For 7 sheets that contain selenium we calculated the band gap, mean nearest-neighbour distance and interlayer binding energy with rev-vdW-DF2 in VASP, and the results are in the table below.

| crystal | form | band gap (eV) | mean nearest-neighbour distance (Å) | binding energy of the two layers (J/m²) |
|---|---|---|---|---|
| Sc2GeTe2Se2 | parallel, Se over Ge | 0.0 | 2.7211 | 0.2874 |
| GeBiSbSe4 | turned 180°, Se over Bi | 0.0 | 2.8067 | 0.3300 |
| HfTeSe | parallel, Se over Hf | 0.0 | 2.7417 | 0.2910 |
| CdSiTe2Se | turned 180°, Te over Te | 0.0 | 2.7787 | 0.2306 |
| WTeSe | parallel, Se over Te | 0.8 | 2.6148 | 0.2322 |
| GaSe | turned 180°, Se over Ga | 1.4 | 2.4679 | 0.2438 |
| WSe2 | turned 180°, Se over a hollow | 1.4 | 2.5451 | 0.3194 |

There is a rough trend that the band gap is smaller where the mean nearest-neighbour distance is larger. GeBiSbSe4 comes out with the largest mean nearest-neighbour distance, at 2.8067 Å, while GaSe has the smallest mean nearest-neighbour distance, at 2.4679 Å.